Computed formation energies for crystals that contain carbon

For 7 crystals that contain carbon I ran PBE calculations in GPAW to get the formation energies. The values are in the table. Mean atomic masses follow from the formulas alone.

```
crystal     structure  mean atomic mass (u)  formation energy (eV/atom)
Sn15C            Amm2                   112                       0.197
HfMoC            P3m1                    95                      -0.453
Ge2PbC          P-6m2                    91                       0.649
NbWC2            R-3m                    75                      -0.240
TaNb2VC2           Cm                    74                      -0.535
WSiC2             R3m                    59                       0.288
Si12SnPbC2        R3m                    43                       0.337
```

The formation energy of Ge2PbC, 0.649 eV/atom, is the highest formation energy here, while that of TaNb2VC2, -0.535 eV/atom, is the lowest formation energy. I find no clear relation between the formation energy and the mean atomic mass in this table.